## Results for films with (10-10) faces: work function and density of states near the Fermi level

The table lists work function and density of states near the Fermi level for 12 films with (10-10) faces, calculated with PBEsol in SIESTA. Structures were relaxed beforehand with PBE.

```
crystal         crystal structure    film  work function (eV)  DOS within 0.2 eV of the Fermi level (states/eV per atom)
ZrN(10-10)              NiAs type   5.5 Å                2.81                                                       0.38
Ta2C(10-10)             CdI2 type  13.5 Å                3.17                                                       0.62
Zr2NbN3(10-10)              P-3m1  11.1 Å                3.27                                                       0.46
TiNbC2(10-10)                R-3m   3.6 Å                3.57                                                       0.38
Zr2AlN(10-10)            P6_3/mmc   5.6 Å                3.61                                                       0.74
TaSiC2(10-10)              P6_3mc   5.6 Å                3.92                                                       0.41
NbVC2(10-10)                 R-3m   4.4 Å                4.16                                                       0.54
Co2Rh(10-10)            CdI2 type   6.8 Å                4.41                                                       1.38
CoRh(10-10)                  R-3m   4.6 Å                4.55                                                       1.56
Ru(10-10)                     hcp   9.4 Å                4.62                                                       1.38
CoRu(10-10)                 P-3m1   6.9 Å                4.65                                                       1.34
Re2C(10-10)              P6_3/mmc   5.0 Å                4.66                                                       0.66
```

- Of all entries, Re2C(10-10) has the largest work function at 4.66 eV, while ZrN(10-10) has the smallest at 2.81 eV.
- The work function and the density of states near the Fermi level tend to rise together, with some exceptions.
- Not every pair follows this. For Re2C(10-10) the work function is 4.66 eV, for Co2Rh(10-10) it is 4.41 eV, yet the density of states near the Fermi level of Re2C(10-10), at 0.66 states/eV per atom, is lower than the 1.38 states/eV per atom of Co2Rh(10-10).
- CoRu(10-10) (work function 4.65 eV, density of states near the Fermi level 1.34 states/eV per atom) and Re2C(10-10) (work function 4.66 eV, density of states near the Fermi level 0.66 states/eV per atom) match in work function but not in density of states near the Fermi level.
- Crystals that contain zirconium, 3 in all, show a mean work function of 3.23 eV. For the others the mean is 4.19 eV.